### Crystals of three elements: minimum direct gaps

Listed here are 13 crystals of three elements with their minimum direct gaps, as calculated with LDA in ABINIT. Before these calculations I relaxed the crystal structures with a different method, rev-vdW-DF2. The column of mean atomic mass needs no calculation, since the formula fixes it.

\begin{tabular}{lrrr}
\hline
crystal & structure & minimum direct gap (eV) & mean atomic mass (u) \\
\hline
Pb4Se3S & Pmm2 & 0.23 & 137.22 \\
GeSiC2 & P-6m2 & 0.61 & 31.18 \\
In2PCl & P-6m2 & 0.68 & 74.02 \\
Al2PN & P-6m2 & 0.84 & 24.74 \\
AgPO3 & R3m & 1.40 & 37.37 \\
WMoS4 & P-6m2 & 1.51 & 68.01 \\
Ba3SnI8 & P3m1 & 1.80 & 128.83 \\
SnPbO3 & P4mm & 1.82 & 74.78 \\
Ca3SnI8 & P3m1 & 2.12 & 104.51 \\
PbIBr & R3m & 2.21 & 138.00 \\
PbTiO3 & P4mm & 2.21 & 60.61 \\
Mg3GeO4 & Cm & 2.44 & 26.19 \\
AlB2N3 & Fmm2 & 3.48 & 15.10 \\
\hline
\end{tabular}

I find the largest minimum direct gap for AlB2N3 and the smallest for Pb4Se3S, at 3.48 eV and 0.23 eV respectively. In this table the minimum direct gap and the mean atomic mass show no clear relation. I compared the 3 crystals that contain phosphorus with the remainder. Their mean minimum direct gap is 0.97 eV, that of the others 1.84 eV. With minimum direct gaps of 1.80 eV and 1.82 eV, Ba3SnI8 and SnPbO3 are almost alike in this respect. Their mean atomic masses, 128.83 u and 74.78 u, are not.